Calculations with HSE06 in the unnamed code supplied the density of states near the Fermi level, change in volume per atom and distance to the site's neighbours of the 9 point defects in crystals that contain scandium shown in the table.

```
crystal	crystal structure	defect	DOS within 0.4 eV of the Fermi level (states/eV per atom)	change in volume (%)	mean distance to neighbours (Å)
Sc7P3	P6_3mc	Nb-doped, cell of 40 atoms	0.532	-1.0	2.66
Sc4Ge3	I-43d	16.7% Sn	0.385	3.1	2.96
Sc3InN2	P6_3/mmc	6.25% P	0.246	2.4	2.41
Sc4GaPt3	R-3m	In-doped, cell of 32 atoms	0.433	1.0	3.07
Sc3GeN2	P6_3/mmc	As-doped, cell of 36 atoms	0.164	3.9	2.50
Sc3InN	Pm-3m	Sn-doped, cell of 35 atoms	0.405	-0.2	3.15
Sc2AlSi2	P4/mbm	Ge-doped, cell of 30 atoms	0.325	0.1	2.65
ScPd6Sb	P4/mmm	As-doped, cell of 32 atoms	0.310	-0.8	2.80
ScB2	P6/mmm	O-doped, cell of 24 atoms	0.205	0.7	2.06
```

The density of states near the Fermi level and the distance to the site's neighbours tend to rise together in this table. One departure from the trend concerns Nb-doped Sc7P3 and Sc4Ge3 with 16.7% Sn. The density of states near the Fermi level is 0.532 states/eV per atom for Nb-doped Sc7P3 and 0.385 states/eV per atom for Sc4Ge3 with 16.7% Sn, while the distance to the site's neighbours is 2.66 Å and 2.96 Å respectively, so the distance to the site's neighbours of Nb-doped Sc7P3 is smaller. Of all entries, the largest distance to the site's neighbours belongs to Sn-doped Sc3InN (3.15 Å) and the smallest distance to the site's neighbours to O-doped ScB2 (2.06 Å).